### Computed minimum direct gap and lattice parameter a across crystals of space group P-43m that contain nitrogen

The following values of minimum direct gap and lattice parameter a were calculated for 8 crystals of space group P-43m that contain nitrogen with HSE06, using the unnamed code.

| crystal | minimum direct gap (eV) | a (Å) |
|---|---|---|
| CuBC4N4 | 5.0 | 5.44 |
| ScIn3N4 | 2.1 | 4.95 |
| GaIn3N4 | 1.0 | 4.86 |
| AlIn3N4 | 1.6 | 4.82 |
| In3BN4 | 1.4 | 4.63 |
| ScGa3N4 | 3.7 | 4.59 |
| ScAl3N4 | 4.9 | 4.49 |
| ScB3N4 | 4.8 | 3.95 |

- Within this set, the minimum direct gap does not follow the lattice parameter a in any clear way.
- Although In3BN4 and ScGa3N4 differ little in lattice parameter a, with 4.63 Å and 4.59 Å, the minimum direct gap is 1.4 eV for In3BN4 and 3.7 eV for ScGa3N4.
- Moving down the group in the series ScB3N4 4.8 eV, ScAl3N4 4.9 eV, ScGa3N4 3.7 eV, ScIn3N4 2.1 eV, the minimum direct gap changes direction along the way.